### Films that contain titanium: calculated ionisation energy, minimum direct gap and mean nearest-neighbour distance

Here you find 13 films that contain titanium with their ionisation energy, minimum direct gap and mean nearest-neighbour distance, each calculated with PBE in Quantum ESPRESSO.

```
crystal         crystal structure                    film  ionisation energy (eV)  minimum direct gap (eV)  mean nearest-neighbour distance (Å)
Ba2TiO4(001)               I4/mmm                   6.7 Å                    3.31                     1.96                               2.2189
Sr2TiSnO6(100)               I4/m                  11.3 Å                    6.21                     2.70                               2.0586
Ti3Se2O4(001)                   –  7 Å, Se at the surface                    6.09                     0.65                               2.0449
ZrTiPb2O6(010)               Amm2                  16.1 Å                    5.30                     2.56                               2.0305
Sr2ZrTiO6(100)               I4/m                   5.7 Å                    5.40                     3.56                               2.0242
SrTiO3(100)                I4/mcm                   8.3 Å                    6.09                     2.42                               2.0112
ZrTiO4(100)                  C2/m                   5.1 Å                    5.93                     2.40                               1.9733
HfTiO4(001)                  C2/m                  13.0 Å                    8.43                     3.09                               1.9024
TiO2(001)                  rutile                   4.5 Å                    5.43                     1.45                               1.8797
MgTiCu2O4(010)               C2/m                   6.1 Å                    4.78                     1.54                               1.8678
TiGeO4(010)                  Cmmm                   6.5 Å                    7.82                     1.81                               1.8570
TiWO5(100)                 Pmn2_1                   3.8 Å                    6.95                     2.70                               1.7791
TiSiO4(110)                I4_1md                   8.8 Å                    7.75                     2.32                               1.7638
```

Sr2ZrTiO6(100) has the largest minimum direct gap in the table, 3.56 eV, and Ti3Se2O4(001) has the smallest, 0.65 eV. The ionisation energy goes up and down with no clear dependence on the minimum direct gap. The mean minimum direct gap is 2.89 eV for the 3 crystals that contain strontium and 2.05 eV for the rest.